## Table of ionisation energy and band gap for films with (110) faces

The 16 films with (110) faces in the table below were calculated with r2SCAN+rVV10 in the unnamed code, and for each we give the ionisation energy and band gap.

```
crystal          crystal structure                    film  ionisation energy (eV)  band gap (eV)
Cs2SiF6(110)                 Fm-3m                   6.3 Å                     8.2          7.407
LuVO4(110)                I4_1/amd                   7.5 Å                     7.9          3.012
YPO4(110)                 I4_1/amd                  12.2 Å                     7.7          5.442
HfO2(110)                 P4_2/mnm                  10.4 Å                     7.2          3.238
TiO2(110)                 I4_1/amd                  12.0 Å                     7.1          2.647
Cs2PtBr6(110)                    –  8 Å, Br at the surface                     6.7          1.847
Ti3Pb2O8(110)                 C2/m                   5.3 Å                     5.8          3.076
AlN(110)               zinc blende                  13.9 Å                     5.8          3.182
BP(110)                zinc blende                  16.1 Å                     5.7          0.601
Cs2PtH2Br4(110)                  –   8 Å, H at the surface                     5.7          2.800
AlWO4(110)                    C2/m                  14.5 Å                     5.6          1.083
MgO(110)                 rock salt                  11.9 Å                     4.9          2.661
PbS(110)                 rock salt                  18.8 Å                     4.4          0.329
YScInN3(110)                  I4mm                   7.0 Å                     3.8          1.198
ScN(110)               zinc blende                   6.8 Å                     3.8          1.818
LaNiBi(110)           half-Heusler                  11.7 Å                     3.5          0.184
```

The ionisation energy ranges from 3.5 eV for LaNiBi(110) to 8.2 eV for Cs2SiF6(110). The ionisation energy and the band gap largely go together in this set: a higher ionisation energy usually comes with a larger band gap.

Cs2PtBr6(110) and Cs2PtH2Br4(110) run against this pattern. Cs2PtBr6(110) has the higher ionisation energy (6.7 eV vs. 5.7 eV), and still its band gap, 1.847 eV, is smaller than the 2.800 eV found for Cs2PtH2Br4(110). Averaged over the 3 crystals that contain nitrogen, the ionisation energy is 4.5 eV. For the remaining crystals it is 6.2 eV.